For 9 crystals of space group Imma, mean nearest-neighbour distance, lattice parameter b, density and band gap were computed at the PBE level using ABINIT and are summarized in the table.

| crystal | mean nearest-neighbour distance (Å) | b (Å) | density (g/cm³) | band gap (eV) |
|---|---|---|---|---|
| SrHfO3 | 2.18 | 8.180 | 7.5 | 4.059 |
| SrSnO3 | 2.17 | 8.142 | 6.2 | 1.588 |
| TiSnS4 | 2.48 | 7.444 | 3.6 | 0.000 |
| HfSnS4 | 2.57 | 7.435 | 4.9 | 0.319 |
| ZrSnS4 | 2.58 | 7.427 | 3.8 | 0.288 |
| ZrPtS4 | 2.46 | 7.389 | 5.2 | 0.515 |
| CsAlSO | 2.33 | 7.317 | 3.5 | 3.000 |
| BaSrI2F2 | 2.88 | 6.272 | 4.6 | 4.266 |
| Sn | 3.08 | 6.112 | 6.9 | 0.000 |

The mean nearest-neighbour distance ranges from 2.17 Å for SrSnO3 to 3.08 Å for Sn. In most cases the lattice parameter b is smaller where the mean nearest-neighbour distance is larger. HfSnS4 deviates from this trend: its mean nearest-neighbour distance (2.57 Å) exceeds that of CsAlSO (2.33 Å), yet its lattice parameter b (7.435 Å) is larger than that of CsAlSO (7.317 Å). Moving down the group, the mean nearest-neighbour distance varies non-monotonically (TiSnS4 2.48 Å, ZrSnS4 2.58 Å, HfSnS4 2.57 Å).